**Crystals of space group P-4m2 and their calculated densities of states near the Fermi level**

The following values are calculated, not measured: densities of states near the Fermi level for 12 crystals of space group P-4m2, obtained with LDA in GPAW. These values refer to structures relaxed beforehand with PBEsol. Unlike the other columns, the mean atomic mass is taken from the formula rather than from any calculation.

| crystal | mean atomic mass (u) | DOS within 0.2 eV of the Fermi level (states/eV per atom) |
|---|---|---|
| AlPN2 | 21.5 | 0.23 |
| BiSbO4 | 65.8 | 0.29 |
| Cr3Fe3Ni2P2 | 50.3 | 1.11 |
| Mn2CuAgSb2 | 87.5 | 0.61 |
| NiPd2SiGe2 | 74.1 | 0.30 |
| TiSnS4 | 49.1 | 0.11 |
| AlGaBi2 | 128.7 | 0.31 |
| Ge2SnPb | 117.8 | 0.12 |
| Ni2NCl | 41.7 | 0.54 |
| ZrNbO4 | 41.4 | 0.64 |
| Fe2Co3Cu3 | 59.9 | 0.73 |
| Co3Pd3PtW | 109.4 | 0.91 |

The density of states near the Fermi level ranges from 0.11 states/eV per atom for TiSnS4 to 1.11 states/eV per atom for Cr3Fe3Ni2P2. The density of states near the Fermi level does not follow the mean atomic mass in any recognisable pattern here.